## Crystals that contain nitrogen: volume per atom and density of states near the Fermi level

This brief covers 9 crystals that contain nitrogen. The volume per atom and density of states near the Fermi level in the table come from my PW91 calculations in Quantum ESPRESSO.

```
crystal   structure  volume per atom (Å³)  DOS within 0.2 eV of the Fermi level (states/eV per atom)
Ru2N           R-3m                11.187                                                        1.1
WN          WC type                10.360                                                        0.5
ZrNb2N3       P-3m1                11.211                                                        0.4
TiNb2N3       P-3m1                10.400                                                        0.4
ZrHfNbN3       P3m1                11.570                                                        0.4
ZrHfN2       P4/mmm                11.918                                                        0.3
Zr2HfCN2      P-3m1                12.342                                                        0.3
ZrHfCN       P4/mmm                12.365                                                        0.2
TaN           P-62m                11.516                                                        0.1
```

I see a tendency for a larger volume per atom to go with a lower density of states near the Fermi level. It is not without exceptions. I note an exception in Zr2HfCN2 and TaN. The volume per atom is 12.342 Å³ for Zr2HfCN2 and 11.516 Å³ for TaN, and the density of states near the Fermi level is 0.3 states/eV per atom and 0.1 states/eV per atom, so the density of states near the Fermi level of Zr2HfCN2 is higher.